Table of distance to the site's neighbours and change in volume per atom for point defects in crystals that contain aluminium

For 11 point defects in crystals that contain aluminium, the distance to the site's neighbours and change in volume per atom listed here were obtained from calculations with PET-MAD-S 1.6, carried out in UPET 0.3.1.

\begin{tabular}{lrrrr}
\hline
crystal & crystal structure & defect & mean distance to neighbours (Å) & change in volume (\%) \\
\hline
Al & fcc & 12.5\% In & 2.896 & 7.77 \\
ThAl4C4 & I4/m & Hg-doped, cell of 27 atoms & 2.294 & 2.97 \\
Sc5AlN6 & C2/m & In-doped, cell of 24 atoms & 2.265 & 1.23 \\
ScAlN2 & R-3m & Pb-doped, +2\% biaxial strain in the (0001) plane, cell of 32 atoms & 2.277 & 1.18 \\
InAlSb2 & P-4m2 & 12.5\% Cd, −2.25\% biaxial strain in the (001) plane & 2.772 & 0.04 \\
Al6Re & Cmcm & Ga-doped, cell of 28 atoms & 2.816 & -0.03 \\
CaAl9CoAu & P-6m2 & Ga-doped, cell of 24 atoms & 2.802 & -0.13 \\
Al3InAsN3 & P3m1 & Sn-doped, +3\% biaxial strain in the (0001) plane, cell of 32 atoms & 2.092 & -0.18 \\
Al2InN3 & Cmc2\_1 & 8.33\% O & 1.996 & -0.29 \\
AlBAs2 & I2\_12\_12\_1 & P-doped, cell of 32 atoms & 2.050 & -0.87 \\
Al3As2P & I-4m2 & N-doped, cell of 30 atoms & 2.015 & -4.36 \\
\hline
\end{tabular}

The distance to the site's neighbours generally increases with the change in volume per atom. Where the change in volume per atom is larger, the distance to the site's neighbours is for the most part larger too. The tendency does not hold for In-doped Sc5AlN6 and Ga-doped CaAl9CoAu. With a change in volume per atom of 1.23 %, In-doped Sc5AlN6 lies above Ga-doped CaAl9CoAu at -0.13 %, yet the distance to the site's neighbours of In-doped Sc5AlN6 is smaller, with 2.265 Å against 2.802 Å. The distance to the site's neighbours ranges from 1.996 Å for Al2InN3 with 8.33% O to 2.896 Å for Al with 12.5% In. Taking separately the 3 crystals that contain arsenic, one obtains a mean distance to the site's neighbours of 2.052 Å. The remaining crystals give 2.515 Å.